The table lists the outward shift of the neighbours and maximum shift of a host atom of 13 point defects in crystals that contain arsenic. All values were calculated with SevenNet-l3i5 in SevenNet.

| crystal | crystal structure | defect | mean outward shift of neighbours (Å) | max. shift of a host atom (Å) |
|---|---|---|---|---|
| Al2Ga3InAs6 | P3m1 | In-on-Al antisite (site 1 of 2), cell of 36 atoms | 0.150 | 0.169 |
| Al3Ga2As2P3 | Cm | As-on-Ga antisite (next to 2 As and 2 P), cell of 30 atoms | 0.046 | 0.092 |
| Ga3AlAs4 | P3m1 | As vacancy (site 1 of 4), cell of 31 atoms | 0.000 | 0.034 |
| SrPtAs | P6_3/mmc | Sr vacancy, cell of 23 atoms | -0.024 | 0.046 |
| Mn2Cu2SbAs | P4mm | Cu vacancy, cell of 23 atoms | -0.068 | 0.340 |
| ScMnAsO | P4/nmm | Mn vacancy, cell of 31 atoms | -0.090 | 0.422 |
| InAs | zinc blende | As-on-In antisite, cell of 32 atoms | -0.097 | 0.097 |
| In5AsP4 | R3m | As-on-In antisite (site 2 of 5), cell of 30 atoms | -0.130 | 0.131 |
| GaIn5SbAs5 | P3m1 | Ga vacancy, cell of 47 atoms | -0.186 | 0.405 |
| AlInAs2 | R3m | Al vacancy (site 1 of 2), cell of 31 atoms | -0.215 | 0.398 |
| AlGa2InBiSbAs2 | Pm | Sb vacancy, cell of 31 atoms | -0.258 | 1.335 |
| Al3As2P | I-4m2 | P vacancy, cell of 29 atoms | -0.285 | 0.291 |
| Al2In2As3P | R3m | Al vacancy (next to 1 As and 3 P), cell of 31 atoms | -0.525 | 2.089 |

The outward shift of the neighbours ranges from -0.525 Å for the Al vacancy in Al2In2As3P to 0.150 Å for the In-on-Al antisite in Al2Ga3InAs6. In most pairs of crystals, the one with the larger outward shift of the neighbours has the smaller maximum shift of a host atom. Check the Mn vacancy in ScMnAsO and the P vacancy in Al3As2P for yourself. The Mn vacancy in ScMnAsO has the larger outward shift of the neighbours (-0.090 Å, against -0.285 Å for the P vacancy in Al3As2P), yet its maximum shift of a host atom (0.422 Å) is larger than that of the P vacancy in Al3As2P (0.291 Å).